## Calculated maximum shift of a host atom and outward shift of the neighbours for point defects in crystals that contain lead

This page collects 10 point defects in crystals that contain lead together with their maximum shift of a host atom and outward shift of the neighbours, which we calculated with PBEsol using CP2K.

<table>
<tr><th>crystal</th><th>crystal structure</th><th>defect</th><th>max. shift of a host atom (Å)</th><th>mean outward shift of neighbours (Å)</th></tr>
<tr><td>SnPb3S4</td><td>P4/mmm</td><td>S vacancy (next to 5 Pb and 1 Sn), cell of 31 atoms</td><td>0.240</td><td>-0.075</td></tr>
<tr><td>PbClF</td><td>P4/nmm</td><td>Pb vacancy, cell of 23 atoms</td><td>0.403</td><td>0.247</td></tr>
<tr><td>Ge3PbTe4</td><td>Cm</td><td>Ge-on-Te antisite (site 3 of 3), cell of 24 atoms</td><td>0.318</td><td>-0.222</td></tr>
<tr><td>Ge2PbC3</td><td>P3m1</td><td>Pb-on-Ge antisite (site 2 of 2), cell of 24 atoms</td><td>0.175</td><td>0.168</td></tr>
<tr><td>PbSe</td><td>I4/mmm</td><td>Se vacancy, +1% biaxial strain in the (001) plane, cell of 31 atoms</td><td>0.070</td><td>-0.061</td></tr>
<tr><td>SnPbO3</td><td>cubic perovskite</td><td>Pb vacancy, cell of 39 atoms</td><td>0.170</td><td>0.170</td></tr>
<tr><td>PbTe</td><td>rock salt</td><td>Te vacancy, cell of 31 atoms</td><td>0.488</td><td>-0.105</td></tr>
<tr><td>Au2Pb</td><td>cubic Laves</td><td>Pb vacancy, cell of 23 atoms</td><td>0.508</td><td>-0.073</td></tr>
<tr><td>Pb4Se3S</td><td>Pmmm</td><td>Se-on-Pb antisite (site 3 of 3), cell of 32 atoms</td><td>0.088</td><td>-0.086</td></tr>
<tr><td>SnPb5Se2S4</td><td>Cmmm</td><td>S-on-Pb antisite (site 3 of 3), cell of 24 atoms</td><td>0.253</td><td>0.067</td></tr>
</table>

Knowing the maximum shift of a host atom of a crystal here does not tell you much about its outward shift of the neighbours, since the two are not related in any obvious way.